# Product of resistivity and mean free path, maximum zone-centre phonon frequency without LO shift and volume per atom of crystals that contain nitrogen

Each row of the table is one of 6 crystals that contain nitrogen, and the columns give the product of resistivity and mean free path, maximum zone-centre phonon frequency without LO shift and volume per atom. These values were obtained by calculation with r2SCAN in VASP.

| crystal | structure | resistivity × mean free path (×10⁻¹⁶ Ω m²) | max. phonon at Γ, no LO shift (cm⁻¹) | volume per atom (Å³) |
|---|---|---|---|---|
| AlInSbN | R3m | 39.55 | 686 | 21.7 |
| HfN | rock salt | 6.56 | 500 | 11.5 |
| ZrN | rock salt | 6.69 | 489 | 12.1 |
| TiN | rock salt | 6.02 | 525 | 9.5 |
| Ti2N | rutile | 13.15 | 641 | 12.3 |
| CsN2 | I4/mmm | 18.64 | 2016 | 25.8 |

- There is a tendency here, though not a strict law. A larger product of resistivity and mean free path generally goes with a larger volume per atom.
- The trend breaks for AlInSbN and CsN2: AlInSbN has a larger product of resistivity and mean free path (39.55 ×10⁻¹⁶ Ω m², against 18.64 ×10⁻¹⁶ Ω m² for CsN2), but the volume per atom of AlInSbN is smaller, at 21.7 Å³ against 25.8 Å³.
- In TiN 6.02 ×10⁻¹⁶ Ω m², ZrN 6.69 ×10⁻¹⁶ Ω m², HfN 6.56 ×10⁻¹⁶ Ω m², a single element moves down its group at each step, yet the product of resistivity and mean free path goes up at some steps and down at others.
- Of all the crystals listed, AlInSbN has the largest product of resistivity and mean free path and TiN the smallest product of resistivity and mean free path, with 39.55 ×10⁻¹⁶ Ω m² and 6.02 ×10⁻¹⁶ Ω m².